## Computed elastic constant C13, elastic constant C12 and Young's modulus for crystals of space group P4/mmm that contain indium

The table below lists the elastic constant C13, elastic constant C12 and Young's modulus of 16 crystals of space group P4/mmm that contain indium, all calculated with PET-MAD-S 1.6 in UPET 0.3.1.

```
crystal,C13 (GPa),C12 (GPa),Young's modulus (GPa)
GaInTe2,23,35,55.48
InPt6Bi,146,152,156.92
LuAlIn2,44,48,89.78
In2BrF,9,24,12.50
Y2Sc5InN8,94,83,322.75
InPt6Sb,143,146,149.48
InPt6As,164,182,106.29
GaInSe2,36,41,61.17
NaInICl,10,17,17.88
In2CN,109,117,211.14
In2TeSe,25,37,51.25
In2SbP,29,58,88.77
InPt6P,168,188,102.50
InAu2Pd,103,115,60.51
Sc5InN6,106,74,356.30
InBiN2,96,94,212.64
```

The elastic constant C13 was highest for InPt6P (168 GPa) and lowest for In2BrF (9 GPa). In most cases, a crystal with a higher elastic constant C12 also showed a higher elastic constant C13. InBiN2 and Sc5InN6 were one exception. Although InBiN2 had the higher elastic constant C12 (94 GPa, against 74 GPa for Sc5InN6), its elastic constant C13 of 96 GPa was lower than the 106 GPa of Sc5InN6. For the 4 crystals that contain platinum, the mean elastic constant C13 came to 155 GPa. For the remaining crystals it came to 57 GPa. The series InPt6P 168 GPa, InPt6As 164 GPa, InPt6Sb 143 GPa, InPt6Bi 146 GPa showed no steady rise or fall of the elastic constant C13 down the group.